For this report I calculated the change in volume per atom, distance to the site's neighbours, maximum atomic spin moment and maximum gap near the Fermi level of 10 point defects in crystals that contain niobium, using PBEsol in VASP 6.6.1, and the results are gathered in the table below.

```
crystal    crystal structure                                         defect  change in volume (%)  mean distance to neighbours (Å)  max. spin moment of an atom (μB)  max. gap near the Fermi level (eV)
LiNbCl6                  R-3                      W-doped, cell of 32 atoms                -0.917                            2.319                              0.64                               1.817
NbInO4                  P2/c                      W-doped, cell of 24 atoms                 0.295                            1.961                              0.41                               3.020
LaYNb2O8                  C2                     Hf-doped, cell of 24 atoms                 0.446                            2.003                              0.15                               3.492
NbAlO4                  C2/m                                       16.7% Sn                 0.933                            2.058                              0.47                               3.473
NbCoPb                  Imm2  25% Fe, +3% biaxial strain in the (110) plane                 0.250                            2.620                              1.13                               0.342
Li3NbS4                P-43m                                       12.5% As                 0.872                            2.672                              0.29                               1.815
NaLiNb2O6                 R3                                        16.7% N                 3.458                            2.189                              0.50                               1.255
LuNbSi2O8              I-4m2                      B-doped, cell of 36 atoms                -1.566                            1.506                              0.16                               2.549
K3TaNb2O9                 Cm                                        11.1% N                 1.326                            2.037                              0.50                               0.872
LiNbO3                   R3c                     Sn-doped, cell of 40 atoms                 0.716                            2.060                              0.11                               3.368
```

In most cases a larger maximum atomic spin moment goes with a smaller maximum gap near the Fermi level. One exception concerns NbAlO4 with 16.7% Sn and B-doped LuNbSi2O8. The maximum atomic spin moment is larger for NbAlO4 with 16.7% Sn (0.47 μB) than for B-doped LuNbSi2O8 (0.16 μB), while the maximum gap near the Fermi level of NbAlO4 with 16.7% Sn, at 3.473 eV, is larger than that of B-doped LuNbSi2O8, at 2.549 eV. Taking the 7 crystals that contain oxygen on their own gives a mean maximum gap near the Fermi level of 2.576 eV, while the rest of the table averages 1.325 eV. Of the crystals in the table, Hf-doped LaYNb2O8 has the largest maximum gap near the Fermi level (3.492 eV) and NbCoPb with 25% Fe has the smallest maximum gap near the Fermi level (0.342 eV).